This memo covers 6 point defects in crystals that contain aluminium. Their maximum atomic spin moment and gap between filled and empty levels come from TPSS calculations run in VASP and are given in the table that follows. Before these calculations, all structures had been relaxed with PBE.

```
crystal,crystal structure,defect,max. spin moment of an atom (μB),gap between filled and empty levels (eV)
AlFeBi2O6,R3,"Pb-doped, cell of 30 atoms",4.0,0.000
Al5GaN6,Cm,"Al vacancy (site 2 of 5), cell of 35 atoms",0.5,0.272
Al2O3,R-3,6.25% Ge,0.4,0.317
Al2GaInO6,R3,"Pb-doped, cell of 40 atoms",0.2,0.000
ZnAl6SnN8,Pm,"N vacancy (site 4 of 6), cell of 31 atoms",0.1,0.136
Al2AsP,R3m,"P vacancy, cell of 27 atoms",0.1,0.000
```

There is no clear connection here between maximum atomic spin moment and gap between filled and empty levels.